The 9 crystals of space group R-3 in the table below are compared by their maximum zone-centre phonon frequency without LO shift, mean nearest-neighbour distance and minimum optical phonon frequency. Every entry is a calculated value, obtained with PET-OMat-S as implemented in UPET.

| crystal | max. phonon at Γ, no LO shift (cm⁻¹) | mean nearest-neighbour distance (Å) | min. optical phonon at Γ (cm⁻¹) |
|---|---|---|---|
| Zr3CN | 544 | 2.28 | 146.37 |
| Hf3CN | 597 | 2.25 | 108.26 |
| MgRuO3 | 601 | 2.02 | 132.05 |
| Ti3CN | 632 | 2.10 | 204.65 |
| La2MnAlO6 | 680 | 2.04 | -631.72 |
| CdHgC2S6 | 850 | 1.92 | -71.73 |
| KV2SbO8 | 995 | 1.87 | 21.82 |
| LiFePO4 | 1214 | 1.67 | 94.36 |
| Ba2CuB6O12 | 1478 | 1.53 | -124.83 |

The minimum optical phonon frequency ranges from -631.72 cm⁻¹ for La2MnAlO6 to 204.65 cm⁻¹ for Ti3CN. Where the minimum optical phonon frequency is higher, the maximum zone-centre phonon frequency without LO shift is generally lower. The tendency does not hold everywhere. For LiFePO4, the minimum optical phonon frequency is 94.36 cm⁻¹, above the -631.72 cm⁻¹ of La2MnAlO6, but the maximum zone-centre phonon frequency without LO shift of LiFePO4, 1214 cm⁻¹, is higher than that of La2MnAlO6, 680 cm⁻¹. Replacing one element by its heavier neighbours in the same group lowers the minimum optical phonon frequency each time: Ti3CN 204.65 cm⁻¹, Zr3CN 146.37 cm⁻¹, Hf3CN 108.26 cm⁻¹. For the 3 members of the table that contain nitrogen, the mean minimum optical phonon frequency comes to 153.09 cm⁻¹. The other crystals reach a mean of -96.67 cm⁻¹. Negative numbers in this table of phonon frequencies represent imaginary frequencies. Their appearance tells us that the structure is not stable as it stands.